The following table gives calculated values for 14 crystals that contain iodine. The bulk modulus, elastic constant C33 and minimum optical phonon frequency were computed with PET-OMat-S+D3(BJ), and all runs were performed with UPET 0.3.1.

```
crystal,bulk modulus (GPa),C33 (GPa),min. optical phonon at Γ (cm⁻¹)
CdHg3I8 (P-42m),14,15.27,15.9
TiPbI3Cl3 (P3),8,17.51,29.4
BiSbI6 (R3),11,17.84,35.0
TiPbI6 (R3),12,20.03,27.8
CdPbI4 (P3m1),15,20.86,15.7
ZnPbI4 (P3m1),16,22.61,15.6
ZrZnI6 (R3),13,23.33,26.5
Cd2AsI (R3m),26,29.97,26.9
Be2SbI (P3m1),30,33.76,46.6
Rb2ICl (P4/mmm),16,35.36,44.3
In2SbI (P6_3mc),17,36.12,13.1
Ba2PI (R-3m),27,37.64,57.2
NiICl (R3m),46,83.52,111.1
LuCuIN (P3m1),80,116.65,57.8
```

The highest bulk modulus in the table belongs to LuCuIN (80 GPa), the lowest to TiPbI3Cl3 (8 GPa). Crystals with a higher elastic constant C33 tend to have a higher bulk modulus as well, although the relation is not strict. One departure from the trend concerns BiSbI6 and CdHg3I8. With an elastic constant C33 of 17.84 GPa, BiSbI6 lies above CdHg3I8 at 15.27 GPa, but its bulk modulus, 11 GPa, is lower than that of CdHg3I8, 14 GPa. Likewise, ZrZnI6 has a higher elastic constant C33 than CdPbI4 (23.33 GPa and 20.86 GPa, respectively), while the bulk modulus of ZrZnI6, 13 GPa, is lower than the value of 15 GPa found for CdPbI4.